For 17 films with (11-20) faces, the ionisation energy and minimum direct gap were obtained from PBE calculations in Quantum ESPRESSO 7.5 and are collected in the following table.

\begin{tabular}{lrrrr}
\hline
crystal & crystal structure & film & ionisation energy (eV) & minimum direct gap (eV) \\
\hline
CsMgCl3(11-20) & P6\_3/mmc & 11.2 Å & 6.8 & 4.569 \\
ScGaO3(11-20) & R-3 & 10.4 Å & 6.6 & 3.095 \\
Zn4TeSe2S(11-20) & P3m1 & 4.1 Å & 5.9 & 2.754 \\
LaGaO3(11-20) & R-3c & 11.2 Å & 6.1 & 2.655 \\
ZnSe(11-20) & wurtzite & 6.1 Å & 5.9 & 2.227 \\
GaAlN2(11-20) & – & 8 Å, Ga at the surface & 5.7 & 2.054 \\
Al3GaAs3P(11-20) & R3m & 4.0 Å & 5.6 & 2.046 \\
AlGa2In2As5(11-20) & R3m & 4.2 Å & 5.3 & 1.761 \\
Si5Ge(11-20) & P3m1 & 5.9 Å, H-capped & 4.9 & 1.516 \\
SiGe(11-20) & R-3m & 5.9 Å, H-capped & 4.8 & 1.436 \\
AlIn4P5(11-20) & R3m & 8.3 Å & 5.4 & 1.416 \\
AlGaSbP(11-20) & – & 8 Å, Sb at the surface & 5.1 & 1.188 \\
AlGa2SbAs2(11-20) & P3m1 & 8.4 Å & 4.9 & 1.084 \\
Ga2SbP(11-20) & P3m1 & 6.2 Å & 5.0 & 0.865 \\
ZnGeN2(11-20) & R3m & 8.1 Å & 5.5 & 0.432 \\
Cd2Si2BiAs3(11-20) & – & 8 Å, Bi at the surface & 4.4 & 0.425 \\
SnGeSiC(11-20) & P3m1 & 7.5 Å & 4.6 & 0.161 \\
\hline
\end{tabular}

Crystals with a higher ionisation energy tend to have a larger minimum direct gap as well. Contrary to this tendency, ZnGeN2(11-20) has a higher ionisation energy than Si5Ge(11-20) (5.5 eV against 4.9 eV), while its minimum direct gap is smaller (0.432 eV against 1.516 eV). The lowest ionisation energy is obtained for Cd2Si2BiAs3(11-20), with 4.4 eV, and the highest for CsMgCl3(11-20), with 6.8 eV.